### Calculated band gaps of crystals that contain fluorine

We calculated the band gaps of 12 crystals that contain fluorine with PBE0, using VASP, and list them in the following table. The structures had been relaxed with PBEsol before these calculations. The listed mean atomic mass derives from composition alone, not from the calculations.

| crystal | structure | mean atomic mass (u) | band gap (eV) |
|---|---|---|---|
| YF3 | ReO3 type | 36.48 | 10.07 |
| CsKMnF6 | F-43m | 37.88 | 6.24 |
| Ba3In2O5F2 | I4/mmm | 63.30 | 4.12 |
| BaLiTeF | P4/nmm | 72.72 | 4.11 |
| SrF2 | fluorite | 41.87 | 9.85 |
| MnF2 | P4_2/mnm | 30.98 | 5.63 |
| Cs2InAgF6 | Fm-3m | 60.25 | 4.76 |
| BaF2 | fluorite | 58.44 | 9.67 |
| SrCdF4 | P4/nmm | 46.00 | 6.70 |
| SrCaF4 | P4/nmm | 33.95 | 9.95 |
| Cs2NaInF6 | Fm-3m | 51.76 | 8.62 |
| AlF3 | ReO3 type | 20.99 | 10.81 |

A higher mean atomic mass mostly goes with a smaller band gap, though not in every case. SrF2 runs against this trend: its mean atomic mass is higher than that of MnF2 (41.87 u against 30.98 u), yet its band gap is larger (9.85 eV against 5.63 eV). The band gap is largest for AlF3, at 10.81 eV, and smallest for BaLiTeF, at 4.11 eV. The 3 crystals that contain indium have a mean band gap of 5.83 eV, the others one of 8.11 eV.